For 8 films that contain magnesium, the table gives ionisation energy, electron affinity and mean nearest-neighbour distance as calculated with r2SCAN in GPAW.

```
crystal          crystal structure    film  ionisation energy (eV)  electron affinity (eV)  mean nearest-neighbour distance (Å)
MgC2(001)                   I4/mmm  11.2 Å                   7.006                   4.350                                1.568
MgCdSeS(11-20)                P3m1   4.2 Å                   6.606                   3.363                                2.431
MgSnAs2(110)                 I-42d  10.8 Å                   5.408                   4.323                                2.583
LiMgAs(110)           half-Heusler  11.0 Å                   4.755                   2.881                                2.623
MgSe(001)                rock salt  16.3 Å                   5.526                   2.950                                2.694
Mg2Ge(111)            antifluorite   7.4 Å                   3.419                   2.410                                2.723
MgPbTeSe(11-20)                R3m   6.4 Å                   4.779                   3.804                                2.734
MgCdHgTe3(010)                Imm2   9.2 Å                   5.558                   3.855                                2.773
```

Ionisation energy and electron affinity tend to rise together, with a higher ionisation energy mostly paired with a larger electron affinity. One exception is MgCdSeS(11-20). Its ionisation energy is higher than that of MgSnAs2(110), 6.606 eV against 5.408 eV, but its electron affinity is smaller, 3.363 eV against 4.323 eV. Likewise, MgSe(001) combines a higher ionisation energy than MgPbTeSe(11-20) (5.526 eV against 4.779 eV) with a smaller electron affinity (2.950 eV against 3.804 eV). MgC2(001) has the largest electron affinity, 4.350 eV, and Mg2Ge(111) the smallest, 2.410 eV.